## Crystals that contain manganese: density of states near the Fermi level and net spin moment per atom

Using SCAN as implemented in VASP, the density of states near the Fermi level and net spin moment per atom of 9 crystals that contain manganese were calculated. The results are shown below. Structural relaxation had been done earlier, with PBEsol. The mean atomic mass is taken from the formula of each crystal, not from the calculations.

```
crystal    structure  DOS within 0.2 eV of the Fermi level (states/eV per atom)  mean atomic mass (u)  net moment per atom (μB)
BaMn2As2      I4/mmm                                                        0.5                  79.4                     0.926
BaMn2Sb2      I4/mmm                                                        0.7                  98.1                     1.653
BaMn2P2       I4/mmm                                                        0.5                  61.8                     0.680
Mn3Ni2Pt        Cmmm                                                        0.3                  79.5                     2.265
Ti2MnCoO6         R3                                                        0.3                  30.6                     0.200
MnAlPb        P4/nmm                                                        0.5                  96.4                     0.983
RbMn2AsSe      I-4m2                                                        0.5                  69.8                     1.825
CsMn2P2       I4/mmm                                                        0.5                  60.9                     0.819
MnS2            Pnnm                                                        0.2                  39.7                     0.000
```

In general, the net spin moment per atom tends to be larger where the mean atomic mass is higher, though not in every case. For BaMn2Sb2 (mean atomic mass 98.1 u, net spin moment per atom 1.653 μB) and Mn3Ni2Pt (mean atomic mass 79.5 u, net spin moment per atom 2.265 μB), the tendency fails: the higher mean atomic mass belongs to BaMn2Sb2, yet its net spin moment per atom is smaller. The series BaMn2P2 0.680 μB, BaMn2As2 0.926 μB, BaMn2Sb2 1.653 μB replaces one element by the next heavier one in its group, and the net spin moment per atom increases each time.